Here we look at 19 crystals of space group Imm2 that contain phosphorus. Their mean nearest-neighbour distance and formation energy were calculated with PBEsol, using GPAW 26.7.0, and are collected in the table. The mean atomic mass is not a result of the calculations. It follows directly from the chemical formula.

| crystal | mean nearest-neighbour distance (Å) | formation energy (eV/atom) | mean atomic mass (u) |
|---|---|---|---|
| Na3P2NO6 | 1.6857 | -1.4502 | 20 |
| InB2P3 | 2.0663 | -0.1262 | 38 |
| NiSi2P3 | 2.2002 | -0.3031 | 35 |
| CsAgP2S6 | 2.2362 | -0.3942 | 50 |
| CsInP2S6 | 2.2869 | -0.4912 | 50 |
| Al2InP3 | 2.3910 | -0.4569 | 44 |
| Al5As3P2 | 2.4008 | -0.4857 | 42 |
| Al3As2P | 2.4033 | -0.4766 | 44 |
| TaVP2 | 2.4230 | -0.9461 | 73 |
| Al2InAsP2 | 2.4236 | -0.4101 | 51 |
| NbVAsP | 2.4478 | -0.8189 | 62 |
| Al3BiAsP | 2.4848 | -0.2343 | 66 |
| AlIn2SbP2 | 2.5241 | -0.1961 | 73 |
| Ta2AsP | 2.5382 | -0.8095 | 117 |
| In3SbP2 | 2.5849 | -0.1515 | 88 |
| In3SbAsP | 2.6333 | -0.1383 | 95 |
| In3Sb2P | 2.6360 | -0.1074 | 103 |
| In2AsP | 2.7353 | -0.0448 | 84 |
| Ba4Cu4SbAsP2 | 2.7363 | -0.7256 | 89 |

As a rule, the mean nearest-neighbour distance and the mean atomic mass rise together here, although the rule need not hold for every pair. A case that runs against it is In2AsP, whose mean nearest-neighbour distance of 2.7353 Å exceeds the 2.5382 Å of Ta2AsP, while its mean atomic mass of 84 u is lower than the value for Ta2AsP, 117 u. The mean nearest-neighbour distance ranges from 1.6857 Å for Na3P2NO6 up to 2.7363 Å for Ba4Cu4SbAsP2.

The calculations say nothing about whether each of these crystals can be made. Some of them exist only on paper so far.